For 9 crystals that contain phosphorus I calculated the density of states near the Fermi level and Fermi velocity with PBEsol, running the calculations in GPAW. The results are in the table that follows. The geometries were fixed in advance by a relaxation with PBE, and these calculations used them as they were. The mean atomic mass is given by the formula and does not depend on the calculations.

```
crystal	structure	mean atomic mass (u)	DOS within 0.2 eV of the Fermi level (states/eV per atom)	mean Fermi velocity (×10⁵ m/s)
LiInPCl	P-6m2	47.05	0.925	2.2
Co2PI	P-6m2	68.94	0.821	2.9
WP	I4_1md	107.41	0.547	4.7
HfP	NiAs type	104.73	0.540	4.4
HgPSe2	R-3m	97.38	0.506	6.6
MgCuPBr	Pmm2	49.68	0.297	4.1
MnZnPI	P3m1	69.55	0.260	2.8
Nb2AsP	Imm2	72.93	0.185	3.3
TaP	WC type	105.96	0.152	4.0
```

Crystals with a higher mean atomic mass mostly have a higher Fermi velocity as well. MnZnPI and MgCuPBr go against this: with 69.55 u against 49.68 u, MnZnPI has the higher mean atomic mass, while its Fermi velocity (2.8 ×10⁵ m/s) is lower than that of MgCuPBr (4.1 ×10⁵ m/s). Another case I want to point out involves TaP and HgPSe2. I obtain a mean atomic mass of 105.96 u for TaP and 97.38 u for HgPSe2, so TaP has the higher mean atomic mass. The Fermi velocity of TaP, however, is lower, with 4.0 ×10⁵ m/s for TaP against 6.6 ×10⁵ m/s for HgPSe2. The Fermi velocity ranges from 2.2 ×10⁵ m/s for LiInPCl to 6.6 ×10⁵ m/s for HgPSe2.